Crystals that contain hydrogen: band gaps

The table lists band gaps for 9 crystals that contain hydrogen, calculated with r2SCAN in VASP 6.6.1. The mean atomic mass depends only on the formula of a crystal and is therefore not part of the calculated results.

| crystal | structure | band gap (eV) | mean atomic mass (u) |
|---|---|---|---|
| BaH2 | P6_3/mmc | 2.2 | 46 |
| ZrH | I-4m2 | 0.0 | 46 |
| Nb2H3 | P-3m1 | 0.0 | 38 |
| NbH2 | P6_3/mmc | 0.0 | 32 |
| ZrH2 | fluorite | 0.0 | 31 |
| SrAlH3 | cubic perovskite | 0.8 | 24 |
| HCl | I4/mmm | 3.0 | 18 |
| AlH3 | Pnnm | 4.0 | 8 |
| AlH3 | R-3c | 3.1 | 8 |

In most pairs of crystals, the one with the larger band gap has the lower mean atomic mass. A departure from this pattern is seen for BaH2 and ZrH2. Their band gaps are 2.2 eV and 0.0 eV, so BaH2 has the larger band gap, but the mean atomic masses are 46 u and 31 u, so the mean atomic mass of BaH2 is higher.